Here are 12 crystals of space group P4/mmm that contain oxygen with their band gap, density of states near the Fermi level and volume per atom. Every value comes from an r2SCAN calculation run in the unnamed code.

```
crystal,band gap (eV),DOS within 0.2 eV of the Fermi level (states/eV per atom),volume per atom (Å³)
Y2Sc2O,0.0,1.034,21.89
KSrHf2O6,0.0,0.578,14.13
SrZrTi2O6,0.0,0.491,11.54
KLaCr2O6,0.0,0.360,11.17
Fe2SnPbO6,0.0,0.280,11.37
KSrNb2O6,0.0,0.180,12.95
Sr2RuPbO6,0.0,0.166,14.00
K2TaBiO6,0.0,0.146,13.56
MgCuPb2O4,0.0,0.140,16.05
Sr2NbBiO6,0.0,0.125,15.14
SrAl2SnO6,0.0,0.113,10.21
Ba2TaSbO6,0.0,0.106,15.11
```

Whatever the volume per atom, the density of states near the Fermi level seems to go its own way in this table. A similar volume per atom does not guarantee a similar density of states near the Fermi level. KSrHf2O6 and Sr2RuPbO6 are close in volume per atom (14.13 Å³ and 14.00 Å³) yet differ clearly in density of states near the Fermi level (0.578 states/eV per atom and 0.166 states/eV per atom). No crystal in the table exceeds the volume per atom of Y2Sc2O, at 21.89 Å³, and none falls below that of SrAl2SnO6, at 10.21 Å³.

One caution applies here. Whether every one of these crystals can be made is not something such calculations reveal, and some are known only on paper.